The table lists the formation energy, Poisson's ratio, elastic constant C44 and elastic constant C11 of 16 crystals of space group F-43m, calculated with LDA in GPAW 26.7.0. Some of these crystals exist only on paper, and calculations of this kind cannot show whether all of them can be made.

\begin{tabular}{lrrrr}
\hline
crystal & formation energy (eV/atom) & Poisson's ratio & C44 (GPa) & C11 (GPa) \\
\hline
MgCuPdSn & -0.4061 & 0.380 & 66.29 & 134.4 \\
TaNbRuW & -0.1083 & 0.305 & 105.82 & 481.9 \\
LiAgPtSn & -0.4522 & 0.429 & 61.26 & 126.3 \\
TiSiO4 & -3.1011 & 0.402 & 33.69 & 144.7 \\
TaMnAlIr & -0.5809 & 0.287 & 130.18 & 433.2 \\
TaRuWMo & -0.0812 & 0.320 & 119.05 & 469.2 \\
TaNbW2 & -0.0834 & 0.349 & 75.35 & 427.1 \\
LiZnPtSn & -0.5367 & 0.386 & 61.36 & 130.0 \\
LiMgAgSn & -0.3182 & 0.356 & 50.29 & 72.0 \\
LiMgRhSn & -0.5701 & 0.299 & 77.90 & 138.2 \\
TaW2Mo & -0.1171 & 0.306 & 116.06 & 510.8 \\
Fe2CoGe & -0.2012 & 0.348 & 143.68 & 299.4 \\
TiTaRuW & -0.1370 & 0.346 & 75.59 & 413.5 \\
MgAgPdSn & -0.4263 & 0.389 & 58.26 & 123.3 \\
Li2AgPb & -0.3340 & 0.326 & 42.76 & 63.5 \\
TaRuW2 & -0.0283 & 0.319 & 128.85 & 473.2 \\
\hline
\end{tabular}

Crystals with a higher elastic constant C44 tend to have a lower Poisson's ratio. Compared with LiMgRhSn, Fe2CoGe has a higher elastic constant C44 (143.68 GPa against 77.90 GPa) but a higher Poisson's ratio (0.348 against 0.299), contrary to the trend. The Poisson's ratio spans from 0.287 for TaMnAlIr to 0.429 for LiAgPtSn.